Here we look at 17 crystals of two elements. For each one, the volume per atom, Young's modulus and transverse speed of sound were computed with MACE-MPA-0, using MACE, and the results are collected in the table.

| crystal | volume per atom (Å³) | Young's modulus (GPa) | transverse speed of sound (km/s) |
|---|---|---|---|
| ThPt (Cmcm) | 24.6 | 60.97 | 1.224 |
| YHg (CsCl type) | 25.9 | 62.99 | 1.597 |
| PbO (rock salt) | 18.3 | 87.44 | 1.794 |
| CuAg (R-3m) | 15.2 | 93.49 | 1.927 |
| ScBi (rock salt) | 27.3 | 85.98 | 2.101 |
| LiPt3 (Cu3Au type) | 14.4 | 203.02 | 2.136 |
| Cu3Ir (Cmmm) | 12.7 | 162.11 | 2.193 |
| NiCu4 (R-3m) | 11.8 | 146.21 | 2.495 |
| Si9Sn5 (R3m) | 25.4 | 73.66 | 2.649 |
| NiMo3 (P2/m) | 14.5 | 193.93 | 2.676 |
| NbW3 (P4/mmm) | 16.5 | 337.26 | 2.798 |
| FeRu (CsCl type) | 13.0 | 245.39 | 3.064 |
| Al3Fe4 (I4/mmm) | 12.6 | 166.25 | 3.373 |
| Co3Ru (Cmmm) | 11.8 | 299.25 | 3.480 |
| Sc3S2 (R-3m) | 19.5 | 123.98 | 3.824 |
| Si5C (C2/m) | 16.9 | 114.12 | 4.273 |
| Li2S (antifluorite) | 15.7 | 74.36 | 4.414 |

There is a tendency here, though not a strict law. A larger volume per atom generally goes with a lower Young's modulus. NbW3 and NiCu4 run against this tendency. NbW3 has the larger volume per atom of the two (16.5 Å³ and 11.8 Å³), while its Young's modulus is higher (337.26 GPa and 146.21 GPa). Group the crystals by whether they contain copper. The 3 that do have a mean volume per atom of 13.2 Å³, the others one of 18.3 Å³.